Density of states near the Fermi level, mean nearest-neighbour distance and work function of films with (001) faces

The table lists density of states near the Fermi level, mean nearest-neighbour distance and work function for 12 films with (001) faces, all calculated at the LDA level with CP2K.

| crystal | crystal structure | film | DOS within 0.2 eV of the Fermi level (states/eV per atom) | mean nearest-neighbour distance (Å) | work function (eV) |
|---|---|---|---|---|---|
| Ni2Cu3(001) | C2/m | 7.9 Å | 1.085 | 2.3799 | 4.84 |
| CuS2(001) | Pa-3 | 5.7 Å | 0.831 | 2.1433 | 5.38 |
| CoB(001) | Pnma | 7.8 Å | 0.719 | 1.8876 | 5.29 |
| Ti2N(001) | I4_1/amd | 6.7 Å | 0.706 | 2.0190 | 3.74 |
| Ti2C(001) | Fd-3m | 8.6 Å | 0.608 | 2.0524 | 3.96 |
| TiSi2(001) | Cmcm | 5.4 Å | 0.494 | 2.4518 | 4.67 |
| GeSb(001) | rock salt | 8.6 Å | 0.483 | 2.7809 | 4.61 |
| Al(001) | fcc | 10.0 Å | 0.431 | 2.8060 | 4.37 |
| NiSi(001) | P2_13 | 8.9 Å | 0.295 | 2.2786 | 4.89 |
| LaC2(001) | I4/mmm | 19.6 Å | 0.287 | 1.7054 | 4.37 |
| AlNi4Si3(001) | – | 11 Å, Al at the surface | 0.283 | 2.2455 | 3.98 |
| Cu(001) | fcc | 10.7 Å | 0.279 | 2.4823 | 4.95 |

No clear relation between mean nearest-neighbour distance and density of states near the Fermi level shows up in this table.